Below are effective hole mass and minimum direct gap of 6 crystals of three elements. They come from PBE calculations run in GPAW. Before these calculations, the structures had been relaxed with rev-vdW-DF2. The formula of each crystal fixes its mean atomic mass. The calculations play no part in it.

```
crystal   structure  mean atomic mass (u)  hole mass (mₑ)  minimum direct gap (eV)
CdPbCl4        P2/m                  76.9           1.417                      3.6
CdPbBr4        P2/m                 106.5           1.199                      3.0
LiBiO2         P4mm                  62.0           0.833                      1.7
LiPO2          P4mm                  17.5           0.895                      1.5
Ga2PI           R3m                  74.3           0.393                      1.0
Sc4PbTe7      P-3m1                 106.7           0.452                      0.9
```

Crystals with a larger minimum direct gap mostly have a larger effective hole mass as well. The tendency does not hold for LiBiO2 and LiPO2. LiBiO2 has a larger minimum direct gap (1.7 eV vs. 1.5 eV). Its effective hole mass is nonetheless smaller (0.833 mₑ vs. 0.895 mₑ). Of all entries, CdPbCl4 has the largest effective hole mass (1.417 mₑ). Ga2PI has the smallest (0.393 mₑ).